# Point defects in crystals that contain titanium: maximum atomic spin moment and maximum gap near the Fermi level

For 7 point defects in crystals that contain titanium, we calculated the maximum atomic spin moment and maximum gap near the Fermi level with LDA+U as implemented in SIESTA. Before these calculations, the structures were relaxed with r2SCAN, which is a different method.

```
crystal    crystal structure                      defect  max. spin moment of an atom (μB)  max. gap near the Fermi level (eV)
PbTiO3                  P4mm                      25% Ga                               0.5                               1.142
TiZnO3                   R3c  Bi-doped, cell of 40 atoms                               0.2                               1.784
HfTiPb2O6               I4mm                    12.5% Bi                               0.4                               2.080
TiNiO3                   R-3  Ga-doped, cell of 40 atoms                               1.7                               2.373
BaTiO3                  P4mm                      25% Mg                               0.2                               2.630
HfTiO4              P2_12_12  Ga-doped, cell of 24 atoms                               0.2                               2.942
Zr2HfTiO8              I-42m  Nb-doped, cell of 60 atoms                               0.7                               2.966
```

For these crystals, knowing the maximum atomic spin moment says little about the maximum gap near the Fermi level.